### Effective hole mass and band gap of sheets that contain tellurium

The data cover 7 sheets that contain tellurium. For each one the table gives the effective hole mass and band gap. We calculated them with r2SCAN+D3(BJ), using the unnamed plane-wave code.

| crystal | form | hole mass (mₑ) | band gap (eV) |
|---|---|---|---|
| Mo3TeSeS4 | 3 layers | 1.404 | 0.5 |
| TiGeTe6 | single layer | 0.142 | 0.6 |
| GeBiTe3 | 4 layers | 0.795 | 0.8 |
| As2Te2S | 3 layers | 1.036 | 0.9 |
| Ga2TeSe | 3 layers | 1.760 | 1.0 |
| InTe | 2 layers | 1.901 | 1.4 |
| GaInTeSe | single layer | 2.971 | 2.1 |

As a rule of thumb, a larger effective hole mass comes with a larger band gap in this table. Some crystals do not follow it. Mo3TeSeS4 is an exception. Its effective hole mass is larger than that of GeBiTe3 (1.404 mₑ against 0.795 mₑ). Yet its band gap is smaller: 0.5 eV against 0.8 eV. Among these crystals, the band gap of GaInTeSe is largest, at 2.1 eV. The band gap of Mo3TeSeS4 is smallest, at 0.5 eV.